**Calculated density and lattice parameter a of crystals of space group I4mm that contain molybdenum**

We calculate the density and lattice parameter a of 6 crystals of space group I4mm that contain molybdenum with RPBE, using SIESTA, and collect the results in the table below. Unlike the other columns, the mean atomic mass comes from the chemical formula, not from a calculation.

```
crystal    density (g/cm³)  a (Å)  mean atomic mass (u)
MoSiGe                 7.3   3.30                  65.6
TaNbMo                11.6   3.26                 123.3
TiNbMo                 7.6   3.25                  78.9
NbWMo                 12.2   3.23                 124.2
NbVMo                  8.2   3.17                  79.9
Ti2VMo2N5              6.9   3.02                  40.9
```

MoSiGe has the largest lattice parameter a in the table, 3.30 Å, and Ti2VMo2N5 has the smallest, 3.02 Å. In this table the density does not follow the lattice parameter a in any clear way. With lattice parameters a of 3.26 Å and 3.25 Å, TaNbMo and TiNbMo are close in lattice parameter a, yet their densities (11.6 g/cm³ against 7.6 g/cm³) are clearly apart.

Expect slightly low densities here, because RPBE usually overestimates the volume a little.